Results for crystals that contain iridium: formation energy and maximum atomic spin moment

We calculate the formation energy and maximum atomic spin moment of 15 crystals that contain iridium with PBEsol, using VASP, and collect the results in the table below. The column for the mean atomic mass follows from each formula and needs no calculation.

```
crystal	formation energy (eV/atom)	mean atomic mass (u)	max. spin moment of an atom (μB)
TaIr2RuO8 (Cmm2)	-1.45	66.2	0.2
Sr2IrS2O2 (I4/mmm)	-1.60	66.2	0.4
CoCuIr4O8 (F-43m)	-0.49	72.8	2.4
MnCoIrSi (F-43m)	-0.44	83.5	3.2
GdIrSi3 (I4mm)	-0.88	86.7	6.7
Fe3Ni4Ir2 (Fmm2)	0.00	87.4	2.4
Co3IrRu2 (P-3m1)	0.14	95.2	1.7
Co2AgIr (Pmm2)	0.36	104.5	1.8
CeYIr6B4 (P6/mmm)	-0.68	118.8	0.0
NiIr (P3m1)	0.08	125.5	0.1
Fe2Ni2Pt3Ir (Pmmm)	-0.13	125.8	3.0
DyLuIr6B4 (P6/mmm)	-0.69	127.8	4.7
NiAgIr2 (P3m1)	0.24	137.8	0.7
FeIr2Sn (Heusler)	0.08	139.7	3.0
Co2NiPt4Ir (P4/mmm)	0.12	143.6	1.7
```

We find no clear connection between the maximum atomic spin moment and the formation energy here. GdIrSi3 gives the largest maximum atomic spin moment, 6.7 μB. At the other end, CeYIr6B4 gives 0.0 μB.